## Computed elastic constant C12, volume per atom, elastic constant C11 and maximum zone-centre phonon frequency without LO shift: crystals of space group P-6m2

Listed below are 8 crystals of space group P-6m2 together with their elastic constant C12, volume per atom, elastic constant C11 and maximum zone-centre phonon frequency without LO shift. All values were calculated with MACE-MPA-0 using MACE.

```
crystal,C12 (GPa),volume per atom (Å³),C11 (GPa),"max. phonon at Γ, no LO shift (cm⁻¹)"
Nb2VCN2,190.95,10.449,449.94,548.91
MgCuO2,153.41,11.186,143.16,495.70
Co3Cu,149.35,11.193,296.48,244.75
Al2Ni7Sn2,141.99,13.628,229.50,289.66
Ti4AlInO2,97.04,13.628,218.07,377.55
ZnBeS2,102.99,17.784,164.47,431.77
Mg4As2Se,48.27,27.783,64.57,421.51
CaCdAsI,39.12,34.531,31.74,203.85
```

When the crystals are compared by elastic constant C12, those with the higher values are mostly found to have a smaller volume per atom. ZnBeS2 and Ti4AlInO2 go against this. Although the elastic constant C12 of ZnBeS2 (102.99 GPa) is higher than that of Ti4AlInO2 (97.04 GPa), a larger volume per atom is obtained for ZnBeS2: 17.784 Å³ against 13.628 Å³. The highest elastic constant C12 in the table is found for Nb2VCN2 (190.95 GPa), the lowest for CaCdAsI (39.12 GPa).